Below are 6 films that contain cobalt with their net spin moment per atom and surface energy. All values were calculated with PBE using VASP.

```
crystal         crystal structure    film  net moment per atom (μB)  surface energy (J/m²)
CoIrRu(100)                  Imm2   4.0 Å                       0.3                    2.8
Co2Rh(010)                   Immm   7.2 Å                       1.5                    2.3
FeCo2(0001)             CdI2 type  18.5 Å                       2.0                    2.2
TiTaCoRu(110)                P4mm   8.7 Å                       0.2                    2.1
Na2CoSnO4(010)               C2/m   4.7 Å                       0.5                    1.0
CoCu2O3(100)                 Pmmn   3.8 Å                       0.5                    0.5
```

The surface energy does not follow the net spin moment per atom in any clear way here.